Crystals that contain beryllium: calculated Young's modulus and longitudinal speed of sound

All entries in the table below, the Young's modulus and longitudinal speed of sound of 12 crystals that contain beryllium, are results of calculations with MACE-MPA-0 performed in MACE 0.3.16.

| crystal | structure | Young's modulus (GPa) | longitudinal speed of sound (km/s) |
|---|---|---|---|
| BeAl2O4 | P2_1/m | 177.7 | 9.347 |
| ZnBe3O4 | I-42m | 257.1 | 8.918 |
| Be2AlGa3O8 | Pm | 147.9 | 7.365 |
| CrBe2Co | Heusler | 239.2 | 7.230 |
| BeNi | CsCl type | 226.2 | 6.763 |
| BeFeCo2 | Heusler | 242.6 | 6.621 |
| CaBe6CdS8 | P-42m | 61.4 | 6.105 |
| Zn3Be3Te2Se3S | P31m | 78.3 | 4.641 |
| BeHgS2 | R3m | 64.5 | 4.092 |
| BeSnTeC | I2_12_12_1 | 53.9 | 3.919 |
| BeCd5Se3S3 | P3m1 | 40.7 | 3.784 |
| VBeAg2Se4 | I-4 | 41.4 | 3.641 |

Of the crystals in the table, ZnBe3O4 has the highest Young's modulus, at 257.1 GPa, and BeCd5Se3S3 the lowest, at 40.7 GPa. There is a general tendency for the Young's modulus to be higher where the longitudinal speed of sound is higher.

A counterexample is provided by BeAl2O4 and BeFeCo2. With a longitudinal speed of sound of 9.347 km/s, BeAl2O4 lies above BeFeCo2 at 6.621 km/s, but its Young's modulus, at 177.7 GPa, is lower than the 242.6 GPa found for BeFeCo2. For Be2AlGa3O8 and BeNi, the longitudinal speed of sound values are 7.365 km/s and 6.763 km/s, respectively, so Be2AlGa3O8 has the higher longitudinal speed of sound. Its Young's modulus of 147.9 GPa is nevertheless lower than the 226.2 GPa of BeNi, which again goes against the tendency.